# Computed net spin moments per atom of crystals of space group P4/mmm

For 8 crystals of space group P4/mmm I computed net spin moments per atom at the PBEsol level in VASP 6.6.1. The table gives the values. The mean atomic mass is not a result of the calculations. It follows directly from the formula.

| crystal | net moment per atom (μB) | mean atomic mass (u) |
|---|---|---|
| Fe3Ni2 | 1.7 | 57 |
| Mn2Co4PbSb | 1.4 | 84 |
| TaCrC2 | 0.5 | 64 |
| Sr2TiMnO6 | 0.3 | 37 |
| Ti3CrN4 | 0.3 | 31 |
| PrBi2IO4 | 0.2 | 94 |
| KLaRu2O6 | 0.1 | 48 |
| HfCoPt6 | 0.0 | 176 |

The largest net spin moment per atom in the table belongs to Fe3Ni2 (1.7 μB), the smallest to HfCoPt6 (0.0 μB). Comparing the net spin moment per atom with the mean atomic mass, I find no consistent pattern. Averaged over the 3 crystals that contain oxygen, the net spin moment per atom is 0.2 μB, against 0.8 μB for the remaining ones.